Calculations with PBEsol in VASP gave the volume per atom, density and maximum atomic spin moment listed here for 12 crystals of space group P4_2/mmc.

| crystal | volume per atom (Å³) | density (g/cm³) | max. spin moment of an atom (μB) |
|---|---|---|---|
| MnO | 10.86 | 5.425 | 3.1 |
| FeO | 9.72 | 6.137 | 2.0 |
| MnCoS | 13.14 | 6.147 | 3.3 |
| CoO | 9.19 | 6.772 | 0.4 |
| MnNi2Si | 11.19 | 7.433 | 3.2 |
| MnAlCo2 | 11.16 | 7.435 | 2.7 |
| DyNiSb | 21.65 | 8.767 | 4.7 |
| MnNi2Sb | 13.83 | 8.827 | 3.6 |
| HfCoNiSi2 | 13.10 | 8.933 | 0.2 |
| MnPtSb | 19.82 | 10.380 | 3.9 |
| MnInNiAu | 15.26 | 11.576 | 3.6 |
| HoPtBi | 25.48 | 12.361 | 3.5 |

DyNiSb had the largest maximum atomic spin moment, 4.7 μB, and HfCoNiSi2 the smallest, 0.2 μB. On the whole, the volume per atom rose with the maximum atomic spin moment, though not in every case. A counterexample was MnO compared with HfCoNiSi2. Its maximum atomic spin moment of 3.1 μB exceeded the 0.2 μB of HfCoNiSi2, but its volume per atom of 10.86 Å³ was smaller than the 13.10 Å³ of HfCoNiSi2. For the crystals that contain cobalt, 4 in all, the mean maximum atomic spin moment came to 1.6 μB. The others averaged 3.5 μB.